### Ionisation energy, electron affinity and minimum direct gap for films that contain arsenic

The table below gives calculated ionisation energy, electron affinity and minimum direct gap for 13 films that contain arsenic, obtained with SCAN as implemented in VASP. The crystal structures had been relaxed beforehand with PBE, not with the method used for these calculations.

| crystal | crystal structure | film | ionisation energy (eV) | electron affinity (eV) | minimum direct gap (eV) |
|---|---|---|---|---|---|
| Al2AsP(11-20) | R3m | 4.0 Å | 6.102 | 3.701 | 2.49 |
| Al2Ga3As3P2(11-20) | R3m | 4.0 Å | 5.711 | 3.660 | 2.20 |
| AlGa2As2P(010) | Imm2 | 4.0 Å | 5.527 | 3.528 | 2.00 |
| Al2In3As4P(11-20) | R3m | 6.3 Å | 5.370 | 4.668 | 0.84 |
| Al2InAs3(010) | Imm2 | 12.4 Å | 5.356 | 4.231 | 1.52 |
| AlInSbAs(11-20) | R3m | 4.4 Å | 5.341 | 3.684 | 1.83 |
| GaIn4As5(100) | Imm2 | 4.3 Å | 5.320 | 3.640 | 1.78 |
| InAs(110) | zinc blende | 4.4 Å | 5.287 | 3.609 | 1.75 |
| Al2SbAs(11-20) | R3m | 6.3 Å | 5.274 | 5.028 | 0.29 |
| AlGa2Sb2As(100) | Imm2 | 4.3 Å | 5.085 | 4.170 | 0.92 |
| Al2Ga3Sb2As3(100) | I-4m2 | 8.4 Å | 4.968 | 4.103 | 0.86 |
| ZnAs(010) | Pbca | 11.0 Å | 4.942 | 3.966 | 1.29 |
| Ga5Sb2As3(010) | Cm | 8.4 Å | 4.939 | 3.969 | 1.10 |

Of the crystals listed, AlGa2As2P(010) has the smallest electron affinity (3.528 eV) and Al2SbAs(11-20) the largest (5.028 eV). In most cases, the entries with a larger electron affinity are those with a smaller minimum direct gap. Al2AsP(11-20) and InAs(110) go against this tendency. The electron affinity of Al2AsP(11-20) is larger (3.701 eV compared with 3.609 eV), but its minimum direct gap, at 2.49 eV, is larger than the 1.75 eV of InAs(110). Al2InAs3(010) and Al2Ga3Sb2As3(100) also run against the trend. At 4.231 eV, the electron affinity of Al2InAs3(010) is larger than that of Al2Ga3Sb2As3(100), which is 4.103 eV. Even so, Al2InAs3(010) has the larger minimum direct gap: 1.52 eV, compared with 0.86 eV for Al2Ga3Sb2As3(100).